## Computed maximum zone-centre phonon frequency without LO shift, transverse speed of sound, Poisson's ratio and formation energy of crystals of four elements

The maximum zone-centre phonon frequency without LO shift, transverse speed of sound, Poisson's ratio and formation energy of 15 crystals of four elements, calculated at the PBEsol level with VASP, are listed in the table.

| crystal | max. phonon at Γ, no LO shift (cm⁻¹) | transverse speed of sound (km/s) | Poisson's ratio | formation energy (eV/atom) |
|---|---|---|---|---|
| Hf2ZnCdO6 (R3) | 662.11 | 2.3 | 0.370 | −2.642 |
| Zr2Hf2CN3 (P-3m1) | 704.04 | 4.0 | 0.243 | −1.657 |
| SiGePb2O8 (Cmm2) | 756.07 | 3.1 | 0.310 | −1.497 |
| Cs2AgBiCl6 (Fm-3m) | 273.84 | 1.5 | 0.350 | −1.388 |
| Sc2AlGa3N6 (P2/m) | 707.69 | 4.8 | 0.250 | −0.944 |
| MgZn2CdS4 (Pm) | 365.63 | 2.5 | 0.342 | −0.901 |
| MgCdHgSe3 (P3m1) | 280.01 | 1.6 | 0.366 | −0.651 |
| Sn2Pb3Se3S2 (R3m) | 217.89 | 2.1 | 0.264 | −0.500 |
| Ga2CuAsS2 (I-4m2) | 343.83 | 2.8 | 0.293 | −0.477 |
| Al2InP2N (I-4m2) | 484.00 | 3.4 | 0.304 | −0.477 |
| Ga3In2As2P3 (R3m) | 360.91 | 2.8 | 0.267 | −0.259 |
| Ga4InSbAs4 (R3m) | 256.31 | 2.5 | 0.267 | −0.220 |
| MnCr3AlGa (P4mm) | 405.08 | 4.1 | 0.259 | −0.133 |
| AlGaIn2Sb4 (Pmm2) | 298.93 | 2.1 | 0.276 | −0.080 |
| GaInBP3 (Imm2) | 625.74 | 3.5 | 0.266 | −0.074 |

A broad positive correlation between transverse speed of sound and maximum zone-centre phonon frequency without LO shift is observed, with a higher transverse speed of sound mostly going together with a higher maximum zone-centre phonon frequency without LO shift. This tendency is not followed by MnCr3AlGa and SiGePb2O8. Although the transverse speed of sound of MnCr3AlGa is higher (4.1 km/s against 3.1 km/s), its maximum zone-centre phonon frequency without LO shift of 405.08 cm⁻¹ is lower than the 756.07 cm⁻¹ of SiGePb2O8.